### Surface energy and mean nearest-neighbour distance for films with (100) faces that contain silicon

The table lists the surface energy and mean nearest-neighbour distance of 11 films with (100) faces that contain silicon, calculated with PET-OMat-S in UPET.

```
crystal,crystal structure,film,surface energy (J/m²),mean nearest-neighbour distance (Å)
HfTaSi4(100),Pmma,7.2 Å,1.46,2.52
Si4Ge5Pb(100),I-4m2,4.1 Å,0.66,2.49
ZrTiPt2Si2(100),Pmn2_1,3.9 Å,2.03,2.56
HfTiSi2(100),Pmn2_1,7.4 Å,1.85,2.51
VReSi4(100),C2/m,15.4 Å,2.24,2.53
TiCoNiSi6(100),I4mm,3.7 Å,1.36,2.35
TiNiSi2(100),Pmmn,5.8 Å,1.32,2.35
Si3Pb2C5(100),C2,11.2 Å,1.36,1.92
TiTaSi4(100),Pmma,7.1 Å,1.53,2.49
YMnSi(100),P4/nmm,9.7 Å,1.50,2.56
PdSi(100),Pnma,11.2 Å,1.37,2.43
```

Sorting by mean nearest-neighbour distance roughly sorts by surface energy too: a larger mean nearest-neighbour distance mostly goes with a higher surface energy. Si4Ge5Pb(100) and TiCoNiSi6(100) break the pattern. Si4Ge5Pb(100) has the larger mean nearest-neighbour distance, 2.49 Å to 2.35 Å, but its surface energy is lower, 0.66 J/m² to 1.36 J/m². The same happens for HfTaSi4(100) compared with TiTaSi4(100). With 2.52 Å against 2.49 Å, HfTaSi4(100) has the larger mean nearest-neighbour distance of the two, while its surface energy (1.46 J/m²) is lower than that of TiTaSi4(100) (1.53 J/m²). The mean nearest-neighbour distance hardly separates Si4Ge5Pb(100) (2.49 Å) from HfTiSi2(100) (2.51 Å). The surface energy does, at 0.66 J/m² against 1.85 J/m². Of all entries, VReSi4(100) reaches the highest surface energy with 2.24 J/m², while Si4Ge5Pb(100) stays at 0.66 J/m², the lowest value listed.